**Calculated band gap and effective hole mass for crystals that contain niobium**

Calculated with AM05 in VASP, the band gap and effective hole mass of 7 crystals that contain niobium are collected in the table below. The crystal structures had been relaxed with r2SCAN before these calculations. The column for mean atomic mass is derived from the formula alone.

```
crystal	structure	band gap (eV)	mean atomic mass (u)	hole mass (mₑ)
TaNbV2O10	Pm	1.66	38	2.43
LiNbO3	R3c	3.47	30	1.80
KLiNb2O6	R3m	2.54	33	1.64
TaNbBi2O8	P2	2.34	68	0.86
NaLiTaNbSe6	Amm2	0.78	78	0.82
NaLiTaNbSe6	Cm	0.80	78	0.79
NaLiNb2Se6	Amm2	0.70	69	0.76
```

With 2.43 mₑ, TaNbV2O10 has the largest effective hole mass listed, while NaLiNb2Se6 has the smallest at 0.76 mₑ. Where the mean atomic mass is higher, the effective hole mass tends to be smaller. Against the tendency, NaLiTaNbSe6 (Amm2) has a higher mean atomic mass than NaLiNb2Se6 (78 u against 69 u) and still an effective hole mass that is larger, 0.82 mₑ against 0.76 mₑ. A mean effective hole mass of 0.79 mₑ is found for the 3 crystals that contain selenium, against 1.68 mₑ for the others.